The table lists the band gap, volume per atom and density of 10 crystals of space group P-4m2 that contain tellurium, calculated with PBE in VASP 6.6.1.

| crystal | band gap (eV) | volume per atom (Å³) | density (g/cm³) |
|---|---|---|---|
| Be2TeSe | 1.889 | 20.0 | 4.656 |
| Zn3CdTe2S2 | 0.778 | 26.0 | 5.021 |
| Zn3CdTe2Se2 | 0.688 | 28.0 | 5.351 |
| ZnCdTe2 | 0.714 | 32.8 | 5.476 |
| CdFeTe2 | 0.000 | 31.4 | 5.598 |
| Zn3CdTe2O2 | 0.000 | 20.6 | 6.007 |
| Zr2AlAsTe2 | 0.000 | 22.9 | 6.513 |
| LaScCo2Te2 | 0.572 | 21.2 | 7.278 |
| Hf2AlAsTe2 | 0.000 | 23.4 | 8.460 |
| Pt2PbTeS2 | 0.000 | 25.1 | 8.698 |

The band gap shows no steady trend down the group: Zn3CdTe2O2 0.000 eV, Zn3CdTe2S2 0.778 eV, Zn3CdTe2Se2 0.688 eV. Where the density is higher, the band gap tends to be smaller. The trend fails for LaScCo2Te2 against CdFeTe2. With the higher density (7.278 g/cm³ against 5.598 g/cm³), LaScCo2Te2 has the larger band gap (0.572 eV against 0.000 eV). Band gaps from PBE are usually smaller than measured ones.